Included here are 12 crystals that contain silver, each with its volume per atom, bulk modulus, density and shear modulus. The calculations were carried out in UPET at the PET-MAD-S 1.6 level.

| crystal | structure | volume per atom (Å³) | bulk modulus (GPa) | density (g/cm³) | shear modulus (GPa) |
|---|---|---|---|---|---|
| Ta3AgPtW3 | Pmmm | 16.575 | 230 | 17.50 | 75 |
| Sc2CuAg | P4mm | 18.952 | 74 | 5.72 | 34 |
| LiAlAg2 | Pm-3m | 15.630 | 72 | 6.63 | 33 |
| NaSc2AgTe3Se | P4/mmm | 25.698 | 62 | 5.51 | 28 |
| Cu3Ag3Sn2 | Pmm2 | 16.543 | 96 | 9.43 | 27 |
| BeAg2GeS4 | I-42m | 19.758 | 66 | 4.47 | 27 |
| Na2Ag2TeSe | P4mm | 23.751 | 35 | 5.46 | 15 |
| Cs2TiAg2Se4 | P4_2/mcm | 30.604 | 24 | 5.10 | 13 |
| Ag3SbTe4 | C2/m | 27.178 | 42 | 7.30 | 12 |
| Ag2B | rutile | 15.357 | 74 | 8.17 | 11 |
| AgAsF4 | Cmmm | 15.908 | 58 | 4.50 | 9 |
| CsAgClF | P4/mmm | 29.732 | 22 | 4.12 | 8 |

Sorting the table by bulk modulus shows that the shear modulus is mostly higher where the bulk modulus is higher, though not in every case. The trend does not hold for Ag2B and NaSc2AgTe3Se. Although Ag2B has the higher bulk modulus of the two (74 GPa versus 62 GPa), its shear modulus of 11 GPa is lower than that of NaSc2AgTe3Se (28 GPa). Of the crystals listed, CsAgClF has the lowest shear modulus (8 GPa) and Ta3AgPtW3 the highest (75 GPa).